Here, 10 crystals of space group I4/mmm are listed with their transverse speed of sound, minimum optical phonon frequency and elastic constant C11. Each value was computed with MEAM in LAMMPS.

| crystal | transverse speed of sound (km/s) | min. optical phonon at Γ (cm⁻¹) | C11 (GPa) |
|---|---|---|---|
| FeCo2Ni2 | 3.1 | 117.4 | 350 |
| AlPd8 | 2.0 | 96.1 | 277 |
| MnNi4 | 3.0 | 124.6 | 305 |
| Ni8W | 3.0 | 159.8 | 391 |
| FeNi2 | 2.9 | 121.6 | 347 |
| FeCo8 | 3.1 | 160.2 | 337 |
| V4Pd5 | 2.4 | 127.5 | 300 |
| Co3Pd2 | 3.7 | 114.3 | 422 |
| Co2Cu | 2.9 | 160.1 | 289 |
| Pd8Mo | 2.2 | 107.4 | 303 |

Crystals with a higher transverse speed of sound tend to have a higher elastic constant C11 as well. This is a general trend and not a strict rule. One exception can be seen when MnNi4 is compared with FeNi2. MnNi4 has the higher transverse speed of sound, 3.0 km/s against 2.9 km/s. But its elastic constant C11 is lower, 305 GPa against 347 GPa.

The tendency also fails for FeCo8 and Ni8W. FeCo8 has a transverse speed of sound of 3.1 km/s, while Ni8W has 3.0 km/s. So FeCo8 has the higher transverse speed of sound. Its elastic constant C11 is lower, though, with 337 GPa against 391 GPa for Ni8W. Co3Pd2 has an elastic constant C11 of 422 GPa. This is the highest elastic constant C11 in the table. AlPd8 has the lowest elastic constant C11, at 277 GPa.